Shown below are 12 point defects in crystals that contain vanadium with their density of states near the Fermi level, defect formation energy, maximum atomic spin moment and maximum shift of a host atom. All values were calculated with PBE+D3(BJ) using the unnamed code.

| crystal | crystal structure | defect | DOS within 0.4 eV of the Fermi level (states/eV per atom) | defect formation energy (eV) | max. spin moment of an atom (μB) | max. shift of a host atom (Å) |
|---|---|---|---|---|---|---|
| VGaTe4 | P2/m | V vacancy, cell of 23 atoms | 0.674 | 2.1 | 1.302 | 0.27 |
| VSnSe4 | P2/m | Cu interstitial, cell of 25 atoms | 0.482 | -0.3 | 1.139 | 0.46 |
| VBiP2Br2 | Pm | P vacancy (next to 2 V), cell of 23 atoms | 0.471 | 0.4 | 0.808 | 1.07 |
| Nb3VSe8 | P3m1 | Nb vacancy (site 1 of 3), cell of 35 atoms | 0.656 | 4.5 | 0.766 | 0.11 |
| NbVW2S8 | Pmm2 | V-on-W antisite (site 2 of 2), cell of 24 atoms | 0.429 | 0.0 | 0.697 | 0.05 |
| VSeS | P-6m2 | Se vacancy (site 2 of 2), cell of 35 atoms | 0.532 | 1.6 | 0.675 | 1.57 |
| VMoTeS3 | P3m1 | Te-on-S antisite (site 3 of 3), cell of 24 atoms | 0.394 | 1.0 | 0.626 | 0.11 |
| VMoTe2S2 | P3m1 | Te vacancy (next to 3 Mo), cell of 23 atoms | 0.464 | 2.4 | 0.617 | 0.08 |
| VWSe2S2 | P3m1 | Se-on-W antisite, cell of 24 atoms | 0.471 | 5.4 | 0.615 | 0.17 |
| VMoS4 | P-3m1 | V vacancy, cell of 47 atoms | 0.285 | 5.3 | 0.598 | 0.09 |
| VSe2 | CdI2 type | V vacancy, +1.5% biaxial strain in the (0001) plane, cell of 23 atoms | 0.651 | 3.4 | 0.593 | 0.09 |
| VWS4 | P-6m2 | W vacancy, cell of 23 atoms | 0.595 | 6.4 | 0.577 | 0.07 |

Crystals with a higher defect formation energy tend to have a smaller maximum atomic spin moment. The V vacancy in VGaTe4 and the V-on-W antisite in NbVW2S8 go against this tendency. The defect formation energy of the V vacancy in VGaTe4 is higher (2.1 eV against 0.0 eV), while its maximum atomic spin moment is larger: 1.302 μB against 0.697 μB. Among these crystals, the maximum atomic spin moment is largest for the V vacancy in VGaTe4 and smallest for the W vacancy in VWS4, at 1.302 μB and 0.577 μB respectively. The 7 crystals that contain sulfur have a mean maximum atomic spin moment of 0.629 μB, compared with 0.922 μB for the others. Each defect is neutral, and its energy is given for exchange of atoms with the pure elements.